**Computed maximum atomic spin moment and volume per atom for crystals of space group P-4m2**

We calculated the maximum atomic spin moment and volume per atom of 6 crystals of space group P-4m2. The method was PBE+U. The calculations ran in VASP.

```
crystal       max. spin moment of an atom (μB)  volume per atom (Å³)
Eu2Ga7Ag                                  6.73                  21.4
MgMnSe2                                   4.59                  27.0
MnFe8Co3O16                               4.48                  11.1
Zn3Fe4Co5O16                              4.29                  10.3
ZnFe8Co3O16                               4.29                  11.1
ZnCo11O16                                 2.65                   9.6
```

The maximum atomic spin moment ranges from 2.65 μB for ZnCo11O16 to 6.73 μB for Eu2Ga7Ag. The maximum atomic spin moment and the volume per atom tend to rise together. There may be exceptions. The tendency does not hold for Eu2Ga7Ag and MgMnSe2. The maximum atomic spin moment of Eu2Ga7Ag is 6.73 μB, that of MgMnSe2 is 4.59 μB. The volume per atom of Eu2Ga7Ag is 21.4 Å³, that of MgMnSe2 is 27.0 Å³, so it is smaller for Eu2Ga7Ag. Averaged over the 3 crystals that contain zinc, the maximum atomic spin moment is 3.74 μB. Averaged over the others, it is 5.27 μB.